### Crystals of the CsCl type: volume per atom and density of states near the Fermi level

The table lists the volume per atom and density of states near the Fermi level of 8 crystals of the CsCl type, calculated with optB88-vdW in SIESTA. The mean atomic mass follows from the formula alone and does not come from the calculations.

| crystal | mean atomic mass (u) | volume per atom (Å³) | DOS within 0.2 eV of the Fermi level (states/eV per atom) |
|---|---|---|---|
| AgRu | 104.47 | 15.8 | 1.7 |
| ZrPd | 98.82 | 18.7 | 1.2 |
| VMo | 73.45 | 14.5 | 0.7 |
| GaCo | 64.33 | 12.1 | 0.7 |
| NbMo | 94.43 | 16.9 | 0.6 |
| MnPd | 80.68 | 15.1 | 0.6 |
| AlCo | 42.96 | 11.7 | 0.5 |
| AlNi | 42.84 | 12.3 | 0.4 |

Across the table, the volume per atom spans from 11.7 Å³ for AlCo up to 18.7 Å³ for ZrPd. In most cases, the crystals with the higher mean atomic mass also have the larger volume per atom. A departure from this pattern appears for AgRu and ZrPd. The mean atomic mass is higher for AgRu (104.47 u) than for ZrPd (98.82 u), yet the volume per atom is smaller for AgRu (15.8 Å³) than for ZrPd (18.7 Å³).